## Table of density and volume per atom for crystals of two elements

UPET was used with PET-OMat-S to calculate density and volume per atom. The calculations cover 9 crystals of two elements. The table below gives the results. The chemical formula alone gives the mean atomic mass. It is listed for reference, not as a calculated result.

```
crystal,mean atomic mass (u),density (g/cm³),volume per atom (Å³)
NiPt (P4/nmm),126.89,15.86,13.29
Au4Pt (R-3m),196.59,18.78,17.38
WAs (wurtzite),129.38,12.17,17.65
Ta6Mo (C2/m),168.81,15.68,17.88
Ni4N (P-43m),49.76,7.72,10.70
SnO2 (I4/m),50.24,5.30,15.73
Rh3Si2 (P-3m1),72.98,8.59,14.11
Nb2N (P-31m),66.61,8.02,13.80
CO2 (P6_3/mmc),14.67,2.30,10.61
```

Crystals with a higher mean atomic mass mostly have a larger volume per atom as well. Compare NiPt with SnO2. The mean atomic mass is 126.89 u for NiPt and 50.24 u for SnO2, so it is higher for NiPt. The volume per atom is 13.29 Å³ for NiPt and 15.73 Å³ for SnO2, which is smaller for NiPt. For NiPt the mean atomic mass is 126.89 u, and for WAs it is 129.38 u. These are close. The volume per atom is 13.29 Å³ and 17.65 Å³, which is a clear difference.